Listed below are the calculated mean nearest-neighbour distance and density of 9 crystals that contain arsenic. The calculations were done with PBE+D3 in CP2K. The column with the mean atomic mass contains no calculated values. These follow from the formula of each crystal.

| crystal | mean atomic mass (u) | mean nearest-neighbour distance (Å) | density (g/cm³) |
|---|---|---|---|
| Cd3As2 (Pn-3m) | 97.4 | 2.77 | 6.183 |
| Al2In4Sb3As3 (Pmm2) | 91.9 | 2.66 | 5.040 |
| AlIn4As5 (I-4m2) | 86.1 | 2.61 | 5.122 |
| AlGaIn2AsP3 (Pmm2) | 61.8 | 2.45 | 4.299 |
| Al5InAs2P4 (Cm) | 43.6 | 2.41 | 3.254 |
| AlGaAsP (R3m) | 50.7 | 2.41 | 3.833 |
| In4B4Sb5As3 (Pmm2) | 83.5 | 2.40 | 5.753 |
| AlIn7AsN7 (Pm) | 62.7 | 2.14 | 6.292 |
| LiAs2HO6 (R32) | 25.4 | 1.70 | 4.991 |

At the two ends of the range in density are AlIn7AsN7, with 6.292 g/cm³, and Al5InAs2P4, with 3.254 g/cm³. In most cases, a higher density goes together with a higher mean atomic mass.

AlIn7AsN7 is an exception to this trend: its density is higher than that of Al2In4Sb3As3 (6.292 g/cm³ against 5.040 g/cm³), yet its mean atomic mass is lower (62.7 u against 91.9 u). Al2In4Sb3As3 is less dense than AlIn7AsN7 despite its heavier atoms. The reason is the volume per atom, 30.292 Å³ compared with 16.555 Å³, and because density is mean atomic mass divided by this volume, nothing else is needed to explain it. The mean density is 3.795 g/cm³ for the 3 crystals that contain phosphorus and 5.563 g/cm³ for all other entries. Cd3As2 and AlIn7AsN7 have nearly the same density (6.183 g/cm³ and 6.292 g/cm³), but their mean atomic mass differs clearly: 97.4 u for Cd3As2 and 62.7 u for AlIn7AsN7.